**Calculated effective electron mass and volume per atom of crystals of four elements**

We calculated the effective electron mass and volume per atom of 14 crystals of four elements with PBE+D3(BJ), using SIESTA, and collect the results in the table below.

```json
[
  {"crystal": "K2MgH2F2", "structure": "I4/mmm", "electron mass (mₑ)": 0.671, "volume per atom (Å³)": 15.74},
  {"crystal": "Ga4Te2SeS", "structure": "P3m1", "electron mass (mₑ)": 0.111, "volume per atom (Å³)": 26.61},
  {"crystal": "Cs4Ag3AuO4", "structure": "Fmm2", "electron mass (mₑ)": 0.460, "volume per atom (Å³)": 26.99},
  {"crystal": "K2Mg2BiSb", "structure": "P4mm", "electron mass (mₑ)": 0.103, "volume per atom (Å³)": 31.70},
  {"crystal": "InBSbP", "structure": "R3m", "electron mass (mₑ)": 0.327, "volume per atom (Å³)": 21.97},
  {"crystal": "MgZn2SnO4", "structure": "C2/m", "electron mass (mₑ)": 0.682, "volume per atom (Å³)": 11.82},
  {"crystal": "Cd6Te4SeS", "structure": "C222", "electron mass (mₑ)": 0.066, "volume per atom (Å³)": 32.03},
  {"crystal": "RbNaCl2O8", "structure": "R3m", "electron mass (mₑ)": 0.588, "volume per atom (Å³)": 17.10},
  {"crystal": "LuTlPI", "structure": "R3m", "electron mass (mₑ)": 0.583, "volume per atom (Å³)": 30.20},
  {"crystal": "Mg6Te4SeS", "structure": "C222", "electron mass (mₑ)": 0.206, "volume per atom (Å³)": 30.22},
  {"crystal": "LuAl2GaO6", "structure": "C2/m", "electron mass (mₑ)": 0.374, "volume per atom (Å³)": 11.66},
  {"crystal": "KPb2PCl2", "structure": "P-6m2", "electron mass (mₑ)": 0.568, "volume per atom (Å³)": 28.82},
  {"crystal": "RbPbI2Br", "structure": "Pmmm", "electron mass (mₑ)": 0.241, "volume per atom (Å³)": 42.21},
  {"crystal": "SrLi2SnS4", "structure": "I-42m", "electron mass (mₑ)": 0.731, "volume per atom (Å³)": 21.88}
]
```

Of all entries, the effective electron mass is largest for SrLi2SnS4, at 0.731 mₑ, and smallest for Cd6Te4SeS, at 0.066 mₑ. A larger effective electron mass is, for most of the crystals, accompanied by a smaller volume per atom. Comparing LuTlPI and InBSbP shows a deviation from this behaviour, since LuTlPI combines a larger effective electron mass (0.583 mₑ against 0.327 mₑ) with a volume per atom that is larger (30.20 Å³ against 21.97 Å³). A comparison of RbNaCl2O8 and LuTlPI reveals a clear difference in volume per atom (17.10 Å³ and 30.20 Å³) despite nearly equal values of the effective electron mass (0.588 mₑ and 0.583 mₑ).

Calculations of this kind do not show whether all of these crystals can be made, and some of them exist only on paper.